# Net spin moments per atom for crystals that contain oxygen: calculated values

The following table holds calculated values of the net spin moments per atom for 20 crystals that contain oxygen. The calculations were done with LAK in VASP 6.6.1. Structural relaxation had been carried out beforehand with PBE. No calculation was needed for the mean atomic mass, since it follows from the formula.

| crystal | structure | net moment per atom (μB) | mean atomic mass (u) |
|---|---|---|---|
| TbO2 | fluorite | 2.324 | 63.6 |
| MnCdO2 | R-3m | 1.250 | 49.8 |
| GdVO4 | I4_1/amd | 1.167 | 45.4 |
| CdCoO3 | C2/c | 0.598 | 43.9 |
| MnAs2O6 | P-31m | 0.556 | 33.4 |
| CaNbFePbO6 | F-43m | 0.500 | 49.2 |
| Pr2TiAlO6 | R-3 | 0.500 | 45.3 |
| TiFeBi2O6 | Amm2 | 0.400 | 61.8 |
| NbVO4 | P-4m2 | 0.334 | 34.6 |
| VO2 | I4/m | 0.333 | 27.6 |
| CaNdTaZnO6 | F-43m | 0.318 | 52.7 |
| PrH3O3 | P6_3/m | 0.286 | 27.4 |
| Ca2VSbO6 | P2_1/c | 0.183 | 34.9 |
| HfVO4 | P-4m2 | 0.167 | 48.9 |
| ZrTi2NbO8 | Imm2 | 0.085 | 34.0 |
| La3Re2O10 | C2/m | 0.067 | 63.3 |
| TiFe2O5 | Cmcm | 0.000 | 29.9 |
| MnO | R-3m | 0.000 | 35.5 |
| TiVO3 | R3c | 0.000 | 29.4 |
| Co2TeO | C2/m | 0.000 | 65.4 |

Although their mean atomic masses are nearly the same, 63.6 u for TbO2 and 63.3 u for La3Re2O10, the two differ clearly in net spin moment per atom: 2.324 μB for TbO2, 0.067 μB for La3Re2O10. No clear tendency is found when the net spin moment per atom is compared with the mean atomic mass in this set. It should be kept in mind that these calculations do not establish whether every crystal listed can be made. Some are known only on paper.